## Calculated defect formation energy and gap between filled and empty levels for point defects in crystals that contain yttrium

For 6 point defects in crystals that contain yttrium I calculated the defect formation energy and gap between filled and empty levels with LDA, using the unnamed plane-wave code, and collected the results below.

```
crystal,crystal structure,defect,defect formation energy (eV),gap between filled and empty levels (eV)
La3YO6,Cm,"La vacancy (site 2 of 3), cell of 29 atoms",13.0,0.0
YBiTeO2,I4mm,"Y vacancy, cell of 24 atoms",8.8,0.0
YInCdO4,R3m,"In vacancy, cell of 27 atoms",8.5,0.0
YAl3O6,R3,"H interstitial, cell of 41 atoms",3.2,0.0
Y2ScAlN4,R-3m,"Al-on-Sc antisite, cell of 32 atoms",2.6,0.2
Y2O3,R-3c,"Li interstitial, cell of 31 atoms",1.9,0.1
```

Of all the crystals here, the Li interstitial in Y2O3 has the lowest defect formation energy, 1.9 eV, and the La vacancy in La3YO6 the highest, 13.0 eV. On the whole, defect formation energy goes down as gap between filled and empty levels goes up: where the gap between filled and empty levels is larger, the defect formation energy tends to be lower. This does not hold for the Al-on-Sc antisite in Y2ScAlN4 and the Li interstitial in Y2O3, though: the gap between filled and empty levels of the Al-on-Sc antisite in Y2ScAlN4 is larger (0.2 eV compared with 0.1 eV), yet its defect formation energy is higher than that of the Li interstitial in Y2O3 (2.6 eV compared with 1.9 eV). Note on the defects: they are neutral, and atoms are exchanged with the pure elements in the energies.